A data brief on crystals of space group R-3m: density, c-axis phonon-limited resistivity at 300 K and c-axis Drude plasma energy

The density, c-axis phonon-limited resistivity at 300 K and c-axis Drude plasma energy shown for the following 8 crystals of space group R-3m were obtained by calculation, with PBEsol as the method and the unnamed code as the code.

```
crystal  density (g/cm³)  c-axis phonon-limited resistivity at 300 K (μΩ cm)  c-axis Drude plasma energy (eV)
Zr3C2              6.478                                                41.4                            2.058
Ti2C               4.645                                                39.0                            2.922
In2SbP             6.672                                                34.8                            6.280
Al2PN              3.476                                                33.9                            4.659
ZrVC2              6.488                                                27.7                            5.116
Re2W3             20.089                                                15.6                            7.532
Hf2CN             13.425                                                10.4                            6.749
WB2               12.565                                                 7.2                            7.917
```

Crystals with a higher density tend to have a higher c-axis Drude plasma energy as well. The trend does not hold for Zr3C2 and Al2PN. Although Zr3C2 has a higher density (6.478 g/cm³ versus 3.476 g/cm³), its c-axis Drude plasma energy is lower, at 2.058 eV compared with 4.659 eV.